**Calculated effective electron mass, formation energy, volume per atom and density of crystals that contain zinc**

For 11 crystals that contain zinc we calculated the effective electron mass, formation energy, volume per atom and density with r2SCAN+D3(BJ), running VASP, and the results are summarised below.

\begin{tabular}{lrrrr}
\hline
crystal & electron mass (mₑ) & formation energy (eV/atom) & volume per atom (Å³) & density (g/cm³) \\
\hline
K6ZnCdH10 (I-42m) & 0.60 & -0.304 & 17.4 & 2.24 \\
K3ZnH5 (I4/mcm) & 0.62 & -0.342 & 16.6 & 2.08 \\
ZnCdH4O4 (P2/m) & 0.34 & -1.221 & 8.8 & 4.63 \\
ZnSn2O3 (Cmm2) & 0.49 & -1.334 & 16.9 & 5.73 \\
ZnSn5O6 (P4mm) & 0.38 & -1.375 & 17.1 & 6.10 \\
ZnSnO2 (P2\_1/m) & 0.38 & -1.378 & 14.7 & 6.09 \\
ZnSn5O6 (Pm) & 0.43 & -1.386 & 17.2 & 6.06 \\
ZnSnO3 (R3m) & 0.14 & -1.630 & 11.7 & 6.58 \\
MgZnCl4 (P-4m2) & 0.45 & -1.734 & 24.5 & 2.61 \\
ZnSnO3 (R32) & 0.22 & -1.786 & 11.3 & 6.80 \\
ZnAl2O4 (spinel) & 0.37 & -2.983 & 9.3 & 4.66 \\
\hline
\end{tabular}

The density ranges from 2.08 g/cm³ for K3ZnH5 to 6.80 g/cm³ for ZnSnO3 (R32). On the whole, the effective electron mass is smaller where the density is higher. One exception is ZnSn5O6 (Pm), whose density of 6.06 g/cm³ is higher than the 4.63 g/cm³ of ZnCdH4O4, whilst its effective electron mass, 0.43 mₑ, is larger than 0.34 mₑ. Of the crystals listed, 8 contain oxygen. Their mean density is 5.83 g/cm³, compared with 2.31 g/cm³ for the rest.